## Sheets that contain sulfur: electron affinity, ionisation energy and band gap

Using VASP with HSEsol, we computed the electron affinity, ionisation energy and band gap of 9 sheets that contain sulfur. The table summarizes the results. Geometries were relaxed with PBEsol before the runs reported here.

| crystal | electron affinity (eV) | ionisation energy (eV) | band gap (eV) |
|---|---|---|---|
| In2SeS | 4.143 | 6.745 | 2.602 |
| Hf2TiSnS8 | 5.495 | 6.896 | 1.402 |
| Cu2WS4 | 3.936 | 6.515 | 2.578 |
| WS2 | 3.653 | 6.131 | 2.478 |
| HfTeS | 4.775 | 5.577 | 0.802 |
| TiS2 | 5.531 | 6.029 | 0.498 |
| W3MoS8 | 3.806 | 6.183 | 2.377 |
| TaRhS4 | 5.370 | 6.356 | 0.986 |
| HfS3 | 4.671 | 6.519 | 1.848 |

The largest band gap in the table belongs to In2SeS (2.602 eV), the smallest to TiS2 (0.498 eV). As the electron affinity rises, the band gap mostly drops, though not in every case.

Despite an electron affinity of 4.143 eV, larger than the 3.653 eV of WS2, In2SeS has a band gap of 2.602 eV, which is larger than the 2.478 eV of WS2. Another exception is Hf2TiSnS8. Compared with HfTeS, it has a larger electron affinity, 5.495 eV against 4.775 eV, yet a band gap that is larger, 1.402 eV against 0.802 eV. For Hf2TiSnS8 and TiS2, the electron affinity barely differs (5.495 eV, 5.531 eV), while the band gap does (1.402 eV, 0.498 eV).